The table below lists the density and mean nearest-neighbour distance of 12 crystals that contain molybdenum, calculated with PBEsol in VASP.

| crystal | density (g/cm³) | mean nearest-neighbour distance (Å) |
|---|---|---|
| TiMoB4 (Pmmm) | 6.1 | 1.9491 |
| CaMoO3 (Cmcm) | 5.5 | 2.0786 |
| CrWMoN3 (P3m1) | 11.0 | 2.1011 |
| TaNb2MoC2 (P3m1) | 10.1 | 2.1530 |
| TaMo2N3 (R32) | 11.3 | 2.1804 |
| Co5Mo3 (R32) | 10.1 | 2.3412 |
| CoMoSi (Amm2) | 8.5 | 2.3973 |
| PtWMoSi3 (Amm2) | 11.0 | 2.5567 |
| Pd8Mo (I4/mmm) | 12.0 | 2.6852 |
| WMo3 (Immm) | 12.7 | 2.7140 |
| W6Mo (C2/m) | 18.1 | 2.7283 |
| NbW2Mo (C2/m) | 14.5 | 2.7387 |

The density ranges from 5.5 g/cm³ for CaMoO3 to 18.1 g/cm³ for W6Mo. As a rule, though not without exceptions, a larger mean nearest-neighbour distance goes together with a higher density in this table. An exception is CoMoSi: its mean nearest-neighbour distance (2.3973 Å) is larger than that of CrWMoN3 (2.1011 Å), yet its density (8.5 g/cm³) is lower than that of CrWMoN3 (11.0 g/cm³). Of the crystals listed, 5 contain tungsten. Their mean density is 13.5 g/cm³, while the others have a mean of 9.1 g/cm³. With mean nearest-neighbour distances of 2.0786 Å and 2.1011 Å, CaMoO3 and CrWMoN3 hardly differ in this respect, whereas their densities of 5.5 g/cm³ and 11.0 g/cm³ do.